# Crystals that contain gallium: formation energy, density and mean nearest-neighbour distance

The table below lists the formation energy, density and mean nearest-neighbour distance of 11 crystals that contain gallium, as calculated with PBE+D3(BJ) in VASP.

| crystal | structure | formation energy (eV/atom) | density (g/cm³) | mean nearest-neighbour distance (Å) |
|---|---|---|---|---|
| GaSe | zinc blende | -0.18 | 4.350 | 2.64 |
| GaInS2 | P3m1 | -0.62 | 4.357 | 2.44 |
| AlGaSbAs | P3m1 | -0.20 | 4.737 | 2.51 |
| Ga8Te3Se3S2 | P3m1 | -0.46 | 5.009 | 2.48 |
| Ga3PN2 | Amm2 | 0.04 | 5.206 | 2.02 |
| Ga4PN3 | Imm2 | -0.06 | 5.365 | 1.97 |
| La3ScGa2Te9 | P31m | -0.90 | 5.419 | 2.84 |
| GaAgTeSe | R3m | 0.00 | 6.423 | 2.57 |
| Ga2Sb2Te5Se | Pm | -0.17 | 6.612 | 2.84 |
| GaIn5Bi5P | Pmm2 | 0.04 | 8.594 | 2.99 |
| GaAuO2 | P3m1 | -0.69 | 9.174 | 1.96 |

No clear relation between the mean nearest-neighbour distance and the formation energy is evident in this table. Of the crystals in the table, 3 contain phosphorus. Their mean formation energy is 0.01 eV/atom, while that of the remaining crystals is -0.40 eV/atom.

Whether all of these crystals can actually be made is not something calculations of this kind reveal, and several exist only on paper.